# Point defects in crystals that contain copper: defect formation energy and maximum shift of a host atom

We ran PET-MAD-S 1.6 calculations in UPET 0.3.1 for 18 point defects in crystals that contain copper. The table shows the resulting defect formation energy and maximum shift of a host atom.

| crystal | crystal structure | defect | defect formation energy (eV) | max. shift of a host atom (Å) |
|---|---|---|---|---|
| YCu5 | P6/mmm | Cu vacancy (8-fold site), cell of 35 atoms | 1.3 | 0.03 |
| GaCuO2 | P6_3/mmc | Cu vacancy, cell of 31 atoms | 1.0 | 0.05 |
| Al7Cu | P2/m | Al vacancy (site 4 of 5), cell of 31 atoms | 0.7 | 0.05 |
| Al3Cu | C2/m | Cu vacancy, cell of 47 atoms | 1.0 | 0.06 |
| Al2Cu | antifluorite | Al-on-Cu antisite, cell of 24 atoms | 0.3 | 0.11 |
| CuAuSn2 | R3 | Cu vacancy (site 3 of 3), cell of 23 atoms | 0.4 | 0.12 |
| CuSe2 | Pa-3 | Se-on-Cu antisite, cell of 24 atoms | 1.3 | 0.13 |
| Cu3TeS3Cl | Cm | Cu vacancy (site 1 of 2), +0.5% biaxial strain in the (11-20) plane, cell of 31 atoms | 0.5 | 0.13 |
| Al5CuWMo | P4/mmm | W vacancy, cell of 31 atoms | 1.3 | 0.15 |
| LiCu3 | I4/mmm | Cu vacancy (site 2 of 2), −0.5% biaxial strain in the (110) plane, cell of 31 atoms | 1.1 | 0.16 |
| Sc3AlCu2 | P4/mmm | Al-on-Sc antisite (8-fold site), cell of 24 atoms | 0.2 | 0.16 |
| AlCu3Ag3Sn | Pm | Al-on-Cu antisite (site 3 of 3), cell of 32 atoms | 0.1 | 0.20 |
| Cu2NF | P-4m2 | F vacancy, cell of 31 atoms | 3.8 | 0.22 |
| CaCu5 | P6/mmm | Cu-on-Ca antisite, cell of 36 atoms | 1.3 | 0.32 |
| LiZr4CuS8 | F-43m | S vacancy (next to 1 Cu and 3 Zr), cell of 27 atoms | 4.6 | 0.58 |
| CuO | P4_2/mmc | O interstitial, cell of 33 atoms | 3.1 | 0.69 |
| Cu3P | P-3c1 | Cu vacancy (next to 9 Cu and 3 P), cell of 23 atoms | -0.1 | 0.73 |
| KCu4S3 | P4/mmm | H interstitial, cell of 33 atoms | 0.5 | 1.20 |

We see no clear link between the maximum shift of a host atom and the defect formation energy here. Of the crystals, 3 contain sulfur. Their mean maximum shift of a host atom is 0.64 Å, against 0.21 Å for the others.

Each defect is neutral. The energies assume atoms are exchanged with the pure elements.